Calculations with r2SCAN in the unnamed plane-wave code provide the electronic permittivity and effective electron mass of the 9 crystals that contain lanthanum shown in the table below.

```
crystal           electronic relative permittivity  electron mass (mₑ)
LaLuSe3 (Pnma)                                 7.2               1.124
La2AlInO6 (R-3)                                4.4               1.033
La2HSeSF (P3m1)                                6.2               0.457
La2HSe2F (P-6m2)                               6.5               0.437
La2CdSiO6 (R-3)                                4.5               0.768
La4C4S3O (Cm)                                  5.3               2.308
La2MgSiO6 (R-3)                                4.4               0.888
LaMg2TaO6 (C2/m)                               3.9               0.622
Ba2LaNbO6 (C2/m)                               4.5               0.815
```

In these data, knowledge of the effective electron mass gives little indication of the electronic permittivity. The effective electron mass ranges from 0.437 mₑ for La2HSe2F to 2.308 mₑ for La4C4S3O.